# Table of band gap, electron affinity and surface energy for films with (100) faces that contain oxygen

For 7 films with (100) faces that contain oxygen, the band gap, electron affinity and surface energy given below were calculated with PBE using GPAW.

```
crystal,crystal structure,film,band gap (eV),electron affinity (eV),surface energy (J/m²)
ZrTiO4(100),I-4m2,7.8 Å,3.0,3.8,0.6
ZrO2(100),P4_2/nmc,9.0 Å,2.9,2.2,1.3
ZrHfO4(100),Cmmm,10.4 Å,2.6,4.4,1.1
TiWO5(100),Pmn2_1,7.6 Å,2.2,4.7,0.4
MgGeO3(100),C2/m,11.6 Å,1.6,5.3,0.7
Mg2Zn3O5(100),C2/m,6.8 Å,1.3,3.9,0.8
VPO4(100),I-4,10.5 Å,0.5,6.1,0.6
```

Electron affinity and band gap tend to move in opposite directions, a larger electron affinity mostly going with a smaller band gap. TiWO5(100) departs from this: its electron affinity is larger than that of Mg2Zn3O5(100) (4.7 eV against 3.9 eV), yet its band gap is larger (2.2 eV against 1.3 eV). The mean band gap is 2.8 eV for the 3 crystals that contain zirconium and 1.4 eV for the remainder.